Sheets that contain selenium: mean nearest-neighbour distance and layer spacing

I ran PBE+D3(BJ) calculations in VASP for 10 sheets that contain selenium, and the table collects the resulting mean nearest-neighbour distance and layer spacing.

```
crystal                                form  mean nearest-neighbour distance (Å)  layer spacing (Å)
Mg2SiSe6S                          3 layers                               2.3319             6.6072
SiSeS                              4 layers                               2.3714             5.8913
NiPtSe2                            2 layers                               2.3733             6.1418
CuSe                               3 layers                               2.4264             5.2838
WSe2                    parallel, Se over W                               2.5376             6.4068
Sc2CdSe4      parallel, Se over a deeper Se                               2.5539            13.0600
Sn4Se3S5                           2 layers                               2.6178             5.9456
HfSe2      turned 180°, Se over a deeper Se                               2.6695             6.1940
InSe                               4 layers                               2.6908             4.4251
Sb2Te2Se               parallel, Te over Te                               2.9517             9.7869
```

Of all the entries, Sc2CdSe4 comes out with the largest layer spacing (13.0600 Å) and InSe with the smallest (4.4251 Å). In this table there is no clear relation between the layer spacing and the mean nearest-neighbour distance.